# Calculated change in volume per atom and distance to the site's neighbours of point defects in crystals that contain ruthenium

The table below lists the change in volume per atom and distance to the site's neighbours of 8 point defects in crystals that contain ruthenium, all calculated with PBEsol in the unnamed plane-wave code.

```
crystal     crystal structure                      defect  change in volume (%)  mean distance to neighbours (Å)
Ti4AlRu5               P4/mmm                       5% Hf                  0.74                             2.84
TiNbAl2Ru4               R-3m  Sn-doped, cell of 32 atoms                  1.30                             2.69
CoRu6Mo3                 P3m1                    16.7% Cr                 -1.34                             2.67
Al2Ru                    Fddd  Ga-doped, cell of 48 atoms                  0.01                             2.64
RuPSe                  P2_1/c                      25% Te                  6.87                             2.53
RuS2                     Pa-3  Cl-doped, cell of 48 atoms                  0.34                             2.41
RuP2                     Pnnm                    12.5% Co                 -1.36                             2.28
RuO2                   rutile                    6.25% Cd                  1.76                             2.17
```

The change in volume per atom ranges from -1.36 % for RuP2 with 12.5% Co up to 6.87 % for RuPSe with 25% Te. No consistent pattern links the change in volume per atom to the distance to the site's neighbours among the crystals listed.